# Density and lattice parameter a across crystals with the rock-salt structure that contain tellurium

Here we give calculated density and lattice parameter a for 17 crystals with the rock-salt structure that contain tellurium. All values come from r2SCAN runs in VASP 6.6.1.

```json
[
  {"crystal": "PdTe", "density (g/cm³)": 9.0, "a (Å)": 5.57},
  {"crystal": "TbTe", "density (g/cm³)": 7.8, "a (Å)": 6.25},
  {"crystal": "ZnTe", "density (g/cm³)": 6.8, "a (Å)": 5.73},
  {"crystal": "SrTe", "density (g/cm³)": 4.7, "a (Å)": 6.71},
  {"crystal": "LuTe", "density (g/cm³)": 9.3, "a (Å)": 6.01},
  {"crystal": "CaTe", "density (g/cm³)": 4.3, "a (Å)": 6.39},
  {"crystal": "LaTe", "density (g/cm³)": 6.5, "a (Å)": 6.49},
  {"crystal": "NdTe", "density (g/cm³)": 6.8, "a (Å)": 6.43},
  {"crystal": "SnTe", "density (g/cm³)": 6.3, "a (Å)": 6.38},
  {"crystal": "BiTe", "density (g/cm³)": 8.3, "a (Å)": 6.47},
  {"crystal": "GeTe", "density (g/cm³)": 6.2, "a (Å)": 5.97},
  {"crystal": "ScTe", "density (g/cm³)": 5.6, "a (Å)": 5.89},
  {"crystal": "PbTe", "density (g/cm³)": 8.0, "a (Å)": 6.52},
  {"crystal": "MgTe", "density (g/cm³)": 4.8, "a (Å)": 5.94},
  {"crystal": "BaTe", "density (g/cm³)": 4.9, "a (Å)": 7.09},
  {"crystal": "EuTe", "density (g/cm³)": 6.6, "a (Å)": 6.54},
  {"crystal": "InTe", "density (g/cm³)": 6.7, "a (Å)": 6.23}
]
```

Comparing density with lattice parameter a across the table reveals no clear pattern. Down the group, the density does not change in one direction: MgTe 4.8 g/cm³, CaTe 4.3 g/cm³, SrTe 4.7 g/cm³, BaTe 4.9 g/cm³. In this set, the density is highest for LuTe (9.3 g/cm³) and lowest for CaTe (4.3 g/cm³).